**Calculated density of states near the Fermi level and mean nearest-neighbour distance of crystals of two elements**

The table below gives the density of states near the Fermi level and mean nearest-neighbour distance of 13 crystals of two elements, as calculated with PBEsol in VASP. Unlike the other columns, the mean atomic mass follows from the formula and not from the calculations.

| crystal | structure | DOS within 0.2 eV of the Fermi level (states/eV per atom) | mean atomic mass (u) | mean nearest-neighbour distance (Å) |
|---|---|---|---|---|
| GaBi | R-3m | 0.540 | 139.35 | 3.219 |
| LuY | CsCl type | 2.088 | 131.94 | 3.373 |
| MnHg | CsCl type | 0.918 | 127.76 | 2.818 |
| BaSn3 | P6_3/mmc | 0.425 | 123.37 | 3.213 |
| PbS | P4_2/mmc | 0.636 | 119.63 | 2.793 |
| LuBr2 | fluorite | 0.862 | 111.59 | 2.938 |
| Ag3Pd | P6_3/mmc | 0.280 | 107.51 | 2.813 |
| TaGe3 | I4/mmm | 0.687 | 99.71 | 2.722 |
| TiAg | I4_1/amd | 1.015 | 77.87 | 2.846 |
| MnFe4 | I4/mmm | 1.023 | 55.66 | 2.407 |
| GaSi | zinc blende | 0.576 | 48.90 | 2.416 |
| Be5Au | F-43m | 0.154 | 40.34 | 2.268 |
| VH | rock salt | 0.776 | 25.98 | 1.951 |

- The mean nearest-neighbour distance is largest for LuY (3.373 Å) and smallest for VH (1.951 Å).
- The mean nearest-neighbour distance and the mean atomic mass broadly rise together: the crystals with a larger mean nearest-neighbour distance mostly have a higher mean atomic mass.
- Against this tendency, TiAg has a larger mean nearest-neighbour distance than PbS (2.846 Å against 2.793 Å) and still a lower mean atomic mass (77.87 u against 119.63 u).
- The mean nearest-neighbour distance is almost equal for MnHg (2.818 Å) and TiAg (2.846 Å), whereas the mean atomic mass differs clearly, at 127.76 u against 77.87 u.